## Calculated mean nearest-neighbour distance and effective electron mass of crystals that contain arsenic

Here you will find 9 crystals that contain arsenic, each with its mean nearest-neighbour distance and effective electron mass. None of these values are measured. They come from PBEsol calculations run in SIESTA.

```
crystal,mean nearest-neighbour distance (Å),electron mass (mₑ)
CaSiAs2 (I-42d),2.50,0.469
Al2GaAs3 (Imm2),2.47,0.084
Al2GaAs3 (P3m1),2.47,0.079
Al3Ga4As7 (R3m),2.47,0.057
Al5As4P (R3m),2.44,0.318
Ga2CdSiAs4 (I-42m),2.43,0.028
AlB2As2P (P3m1),2.09,0.358
Li6NbAsO8 (P2),1.94,1.323
ScAsO4 (Cmmm),1.90,0.298
```

Sorting by mean nearest-neighbour distance does not put the crystals in any recognisable order of effective electron mass. The largest mean nearest-neighbour distance here is that of CaSiAs2, 2.50 Å, and the smallest is that of ScAsO4, 1.90 Å.